These are calculated values, not measured ones: mean nearest-neighbour distance and density for 12 crystals of space group P2/m, computed with PBE+D3(BJ) using VASP. The mean atomic mass is not a calculated result. It follows directly from the chemical formula.

| crystal | mean nearest-neighbour distance (Å) | mean atomic mass (u) | density (g/cm³) |
|---|---|---|---|
| Bi2Se2S | 2.827 | 121.59 | 7.37 |
| MgZnCl4 | 2.479 | 38.58 | 2.97 |
| VInTe4 | 2.722 | 112.69 | 6.90 |
| ZrTiSn2S8 | 2.513 | 52.75 | 4.10 |
| TiSeS | 2.454 | 52.97 | 4.57 |
| VPtSe4 | 2.506 | 93.65 | 7.76 |
| ZnCdCl4 | 2.508 | 53.27 | 3.81 |
| Ti2TaSnSe8 | 2.585 | 85.60 | 6.33 |
| NbGaS4 | 2.413 | 48.48 | 4.14 |
| NbSnSe4 | 2.624 | 87.92 | 6.13 |
| In2SeS | 2.585 | 85.17 | 5.76 |
| TaNb3O8 | 2.040 | 48.97 | 6.70 |

Bi2Se2S has the largest mean nearest-neighbour distance in the table at 2.827 Å, and TaNb3O8 the smallest mean nearest-neighbour distance at 2.040 Å. There is a tendency for the mean nearest-neighbour distance to be larger where the mean atomic mass is higher. Compare VPtSe4 with In2SeS: at 93.65 u against 85.17 u, the mean atomic mass of VPtSe4 is higher, while its mean nearest-neighbour distance of 2.506 Å is smaller than the 2.585 Å of In2SeS.